Volume per atom, density and Poisson's ratio results for crystals of space group P3m1 that contain arsenic

The following volume per atom, density and Poisson's ratio values were obtained from unnamed-code calculations with r2SCAN. The set comprised 7 crystals of space group P3m1 that contain arsenic.

| crystal | volume per atom (Å³) | density (g/cm³) | Poisson's ratio |
|---|---|---|---|
| AlIn2AsP2 | 24.763 | 4.40 | 0.2774 |
| Ga2InAs2P | 23.751 | 5.07 | 0.2532 |
| Ga3InAs4 | 24.153 | 5.36 | 0.2493 |
| Ga2InSbAs2 | 26.738 | 5.44 | 0.2578 |
| GaInAs2 | 25.611 | 5.42 | 0.2624 |
| AlGaBAs3 | 19.798 | 4.64 | 0.2315 |
| Ga2AsP | 21.465 | 4.75 | 0.2300 |

Of all entries, AlIn2AsP2 had the highest Poisson's ratio (0.2774) and Ga2AsP the lowest (0.2300). A higher Poisson's ratio mostly went together with a larger volume per atom. AlIn2AsP2 and Ga2InSbAs2 went against this trend. AlIn2AsP2 had the higher Poisson's ratio of the two (0.2774 against 0.2578), yet its volume per atom was smaller: 24.763 Å³ against 26.738 Å³.